## The elastic constant C11, transverse speed of sound and longitudinal speed of sound of crystals of space group P4/mmm that contain antimony

Calculations with PET-MAD-S 1.6 in UPET give the elastic constant C11, transverse speed of sound and longitudinal speed of sound of the 8 crystals of space group P4/mmm that contain antimony listed in the table below.

| crystal | C11 (GPa) | transverse speed of sound (km/s) | longitudinal speed of sound (km/s) |
|---|---|---|---|
| K2TaSbO6 | 400.54 | 4.52 | 7.4 |
| Ba2InSbO6 | 274.92 | 3.41 | 5.9 |
| Al2SbAs | 118.72 | 2.63 | 4.9 |
| In2SbP | 108.75 | 2.33 | 4.2 |
| MgZn3Sb2S | 86.58 | 2.05 | 4.0 |
| LiSb | 103.05 | 1.73 | 3.5 |
| Ba2SbI | 45.45 | 1.76 | 3.1 |
| Rb2AgSbI6 | 40.70 | 1.27 | 2.5 |

The longitudinal speed of sound tends to follow the elastic constant C11. Crystals whose elastic constant C11 is higher mostly show a higher longitudinal speed of sound, though not in every case. Compare LiSb with MgZn3Sb2S. The elastic constant C11 is 103.05 GPa for LiSb and 86.58 GPa for MgZn3Sb2S, so that of LiSb is higher. Even so, the longitudinal speed of sound of LiSb, 3.5 km/s, is lower than that of MgZn3Sb2S, 4.0 km/s. The highest elastic constant C11 in the table belongs to K2TaSbO6 (400.54 GPa), the lowest to Rb2AgSbI6 (40.70 GPa).